For each of 7 crystals that contain iron, the table gives the degree of spin polarisation near the Fermi level and Fermi velocity as calculated with optB88-vdW in VASP 6.6.1. The geometries come from a prior relaxation carried out with PBEsol.

```
crystal           degree of spin polarisation (%)  mean Fermi velocity (×10⁵ m/s)
FeNi (CsCl type)                               83                            2.46
CrFeSb2 (P-3m1)                                51                            3.17
CrFeBi2 (P-3m1)                                43                            2.64
V2MnFe (P4/mmm)                                43                            2.54
MnFe3 (P4/mmm)                                 42                            2.47
CrFeAs2 (P-3m1)                                38                            3.58
FeNi (P4/mmm)                                  29                            4.35
```

- Of the crystals in the table, FeNi (CsCl type) has the highest degree of spin polarisation near the Fermi level, at 83 %, and FeNi (P4/mmm) has the lowest degree of spin polarisation near the Fermi level, at 29 %.
- Crystals with a higher Fermi velocity mostly have a lower degree of spin polarisation near the Fermi level.
- CrFeSb2 does not follow this: its Fermi velocity is higher than that of MnFe3 (3.17 ×10⁵ m/s against 2.47 ×10⁵ m/s), yet its degree of spin polarisation near the Fermi level is higher (51 % against 42 %).
- FeNi (CsCl type) and MnFe3 have nearly the same Fermi velocity (2.46 ×10⁵ m/s and 2.47 ×10⁵ m/s) but clearly different values of the degree of spin polarisation near the Fermi level (83 % and 42 %).
- Along CrFeAs2 38 %, CrFeSb2 51 %, CrFeBi2 43 %, where one element moves down its group, the degree of spin polarisation near the Fermi level follows no steady trend.